## Formation energy, Debye temperature and bulk modulus for crystals that contain vanadium

Below are 17 crystals that contain vanadium with their formation energy, Debye temperature and bulk modulus. Each value was computed in the unnamed code at the r2SCAN level.

```
crystal,formation energy (eV/atom),elastic Debye temperature (K),bulk modulus (GPa)
V2FeMo (Heusler),-0.043,541,242.5
Nb5VCoRh (Pmm2),-0.142,426,208.5
TiVSi2 (Pmmm),-0.420,517,156.1
NbVMo (I4mm),-0.068,225,206.7
TaV2B6 (R-3m),-0.722,895,298.5
Nb2VNi (Ama2),-0.061,436,195.4
V4Fe4Bi3Sb (P-43m),0.233,268,158.4
Ti2VPt (Heusler),-0.605,372,163.0
VNi4Mo (Pmmn),-0.142,491,245.4
V3Rh5 (Amm2),-0.396,464,261.2
Ta2VWC2 (P3m1),-0.522,458,271.9
VO2 (rutile),-2.625,793,244.8
NbV5Ni2 (P-4m2),-0.118,511,208.2
VMoN2 (Imm2),-0.915,868,364.8
Ta2VN3 (R32),-1.325,682,353.8
V7Co (I4/mmm),-0.074,434,207.1
VW2MoC4 (Pmm2),-0.209,679,359.9
```

The bulk modulus spans from 156.1 GPa for TiVSi2 to 364.8 GPa for VMoN2. A higher bulk modulus usually goes with a higher Debye temperature in this table. Nb5VCoRh goes against this. Its bulk modulus is higher than that of TiVSi2 (208.5 GPa against 156.1 GPa). Yet its Debye temperature is lower (426 K against 517 K). Among the 3 crystals that contain tantalum, the mean bulk modulus is 308.1 GPa. Among the others it is 230.1 GPa.